The energy above the bulk and band gap of 9 sheets that contain tin were obtained from rev-vdW-DF2 calculations performed with Quantum ESPRESSO and are collected in the table.

```
crystal              form  energy above the bulk (J/m²)  band gap (eV)
HgSnS2           3 layers                           1.2           0.00
ReSnS4           2 layers                           0.9           0.00
Ge5Sn3Se4S4      2 layers                           0.5           0.40
ScSnSbTe4    single layer                           0.4           0.62
PtSn2Se5S    single layer                           0.3           0.92
CdSnSeS      single layer                           0.3           0.98
CaSnI2F2     single layer                           0.3           2.16
SnPbBr4      single layer                           0.2           2.24
GeSn3O4      single layer                           0.4           2.74
```

The band gap and the energy above the bulk are found to change in opposite directions in most cases. GeSn3O4 goes against this: its band gap is larger than that of PtSn2Se5S (2.74 eV against 0.92 eV), yet its energy above the bulk is higher (0.4 J/m² against 0.3 J/m²). For the 5 entries that contain sulfur, the energy above the bulk averages 0.6 J/m². The remaining entries average 0.3 J/m². The highest energy above the bulk in the table is found for HgSnS2 (1.2 J/m²), and the lowest for SnPbBr4 (0.2 J/m²).